**Table of band gap and density for crystals that contain gallium**

We ran PBE+D3(BJ) calculations in GPAW for 13 crystals that contain gallium. The table shows the resulting band gap and density.

```
crystal       structure  band gap (eV)  density (g/cm³)
GaInO2         P6_3/mmc            0.0            6.889
GaInN2              R3m            0.1            6.422
GaSbBr            P-3m1            0.0            5.699
Ga4Te3SeS2           Cm            0.0            5.689
GaIn2Se4           P3m1            0.0            5.373
Al2GaIn9Se12       P31m            0.6            5.207
GaIn3TeSeS2        P3m1            0.6            5.102
AlGa4InAs6         C222            0.5            5.038
Ga8Te2Se5S         P3m1            0.4            5.023
Li2Ga2TeSe3        P3m1            0.0            4.674
Ga3AsP2            Imm2            1.2            4.465
NaGaTeSe          P-6m2            0.0            4.207
Ga2SeS2           P-3m1            0.0            4.139
```

The table shows no clear link between band gap and density. The highest density in the table belongs to GaInO2, at 6.889 g/cm³. The lowest belongs to Ga2SeS2, at 4.139 g/cm³.

Some of these crystals exist only on paper. Calculations of this kind do not tell us which ones can be made.